## Oxygen vacancies in crystals that contain oxygen: defect formation energy and gap between filled and empty levels

The table lists the defect formation energy and gap between filled and empty levels of 11 oxygen vacancies in crystals that contain oxygen. All values were calculated with PBEsol in the unnamed plane-wave code.

| crystal | crystal structure | defect | defect formation energy (eV) | gap between filled and empty levels (eV) |
|---|---|---|---|---|
| MgZnO2 | P3m1 | O vacancy (site 1 of 6), cell of 47 atoms | 6.682 | 0.1 |
| ZnWO4 | P2/c | O vacancy (2-fold site), cell of 23 atoms | 5.844 | 0.0 |
| Ca3SiO5 | R3m | O vacancy (site 2 of 9), cell of 26 atoms | 5.808 | 2.4 |
| Hf2TiVO8 | Pm | O vacancy (site 1 of 8), cell of 23 atoms | 5.669 | 0.1 |
| W4S3O5 | – | O vacancy (site 4 of 4), sheet, cell of 35 atoms | 4.482 | 0.9 |
| ZnO | rock salt | O vacancy, cell of 53 atoms | 4.072 | 0.8 |
| ZrHfGe2O8 | I-4 | O vacancy (site 2 of 2), cell of 23 atoms | 4.011 | 2.7 |
| Ti2SiGeO8 | C2 | O vacancy (site 1 of 4), cell of 23 atoms | 3.677 | 3.3 |
| SnSiO4 | C222_1 | O vacancy (site 2 of 2), cell of 23 atoms | 3.446 | 3.1 |
| Li3AsO4 | Pmn2_1 | O vacancy (site 3 of 3), cell of 31 atoms | 3.235 | 3.5 |
| CaSO4 | Pmn2_1 | O vacancy (site 1 of 3), cell of 23 atoms | 3.056 | 5.2 |

The O vacancy in CaSO4 has the largest gap between filled and empty levels in the table, 5.2 eV. The O vacancy in ZnWO4 has the smallest gap between filled and empty levels, 0.0 eV. As a rule of thumb, a larger gap between filled and empty levels comes with a lower defect formation energy in this table. Some crystals do not follow it.

Compare the O vacancy in Ca3SiO5 and the O vacancy in ZnO. The O vacancy in Ca3SiO5 has the larger gap between filled and empty levels, 2.4 eV against 0.8 eV. But its defect formation energy is higher, 5.808 eV against 4.072 eV. Mean gap between filled and empty levels: 0.3 eV for the 3 crystals that contain zinc, 2.6 eV for the others.

Only neutral defects are included. The energies assume exchange of atoms with the pure elements.